# Ionisation energy, band gap and electron affinity for a set of films that contain phosphorus

The following table gives calculated values of ionisation energy, band gap and electron affinity for 20 films that contain phosphorus. All values were obtained with LDA in SIESTA 5.4.2. Prior to these calculations, all structures were relaxed with PBE.

```
crystal,crystal structure,film,ionisation energy (eV),band gap (eV),electron affinity (eV)
Mg3PN(100),Pnma,11.8 Å,3.3,1.276,2.01
CaHfPN(11-20),R3m,5.3 Å,4.0,1.184,2.82
Li3PS4(100),I-42m,5.6 Å,5.6,2.533,3.07
Li3PSe2S2(100),P-42_1m,6.2 Å,5.9,2.475,3.41
GaP(0001),R-3m,6.4 Å,5.0,1.605,3.42
Al2SbP(010),Cm,4.1 Å,5.5,1.754,3.76
Al2GaAsP2(11-20),P3m1,3.9 Å,5.8,2.019,3.81
Al5As2P3(11-20),R3m,4.0 Å,5.9,2.126,3.81
AlGaInP3(11-20),P3m1,4.0 Å,5.8,1.984,3.83
Ga5As4P(11-20),R3m,4.0 Å,5.5,1.633,3.83
AlP(11-20),wurtzite,11.7 Å,5.7,1.766,3.94
AlIn2AsP2(11-20),P3m1,8.3 Å,5.4,1.342,4.02
Ga5SbAs2P2(11-20),R3m,8.1 Å,5.1,0.979,4.11
AlGaSbP(11-20),R3m,8.3 Å,5.1,0.938,4.13
Al2PN(11-20),P3m1,5.2 Å,5.5,1.298,4.18
AlGaTlP3(010),Imm2,8.0 Å,5.3,1.080,4.20
In3As2P(11-20),P3m1,8.6 Å,5.2,0.924,4.24
Al5AsP4(100),I-4,8.8 Å,5.2,0.540,4.67
Ga2In3AsP4(11-20),R3m,6.2 Å,5.3,0.583,4.74
RuP4(001),P-1,18.8 Å,5.3,0.356,4.90
```

A higher ionisation energy is, for the most part, accompanied by a larger band gap. One departure concerns RuP4(001) and Mg3PN(100). With an ionisation energy of 5.3 eV, RuP4(001) exceeds Mg3PN(100) (3.3 eV), while its band gap, at 0.356 eV, is smaller than that of Mg3PN(100), at 1.276 eV.

Another such case is that of Ga2In3AsP4(11-20) and GaP(0001). The ionisation energy of Ga2In3AsP4(11-20), 5.3 eV, is higher than that of GaP(0001), 5.0 eV, whereas the band gap of Ga2In3AsP4(11-20) (0.583 eV) is smaller than that of GaP(0001) (1.605 eV). A mean ionisation energy of 4.3 eV is found for the 3 crystals that contain nitrogen, as against 5.4 eV for the rest of the table. Although the ionisation energy of Li3PS4(100) (5.6 eV) is close to that of Al2PN(11-20) (5.5 eV), their band gap differs markedly: 2.533 eV against 1.298 eV.